Calculated maximum atomic spin moment and Fermi velocity of crystals that contain iron

Using GPAW with WC, we computed the maximum atomic spin moment and Fermi velocity of 9 crystals that contain iron, and the table reports the results. The geometries were taken from a preceding relaxation with PBEsol.

| crystal | structure | max. spin moment of an atom (μB) | mean Fermi velocity (×10⁵ m/s) |
|---|---|---|---|
| FeCo2Pd | P4/mmm | 2.74 | 3.448 |
| FeCo2Pt | P4/mmm | 2.70 | 3.188 |
| Fe2NiPt | Pmm2 | 2.63 | 2.928 |
| AlFeNiIr | Pmmm | 2.64 | 2.824 |
| FeCoPd2 | Pmmm | 2.90 | 2.771 |
| Fe2CoNi | I4/mmm | 2.41 | 2.504 |
| AlFe3 | Fm-3m | 2.28 | 2.347 |
| HfFeCoNi | Pmm2 | 2.53 | 2.264 |
| VFe2Sn | Heusler | 0.57 | 1.425 |

The maximum atomic spin moment ranges from 0.57 μB for VFe2Sn to 2.90 μB for FeCoPd2. A higher Fermi velocity is mostly accompanied by a larger maximum atomic spin moment in this set, though not in every case. Compared with FeCoPd2, FeCo2Pt has a higher Fermi velocity (3.188 ×10⁵ m/s versus 2.771 ×10⁵ m/s) but a maximum atomic spin moment that is smaller (2.70 μB versus 2.90 μB), contrary to the general tendency.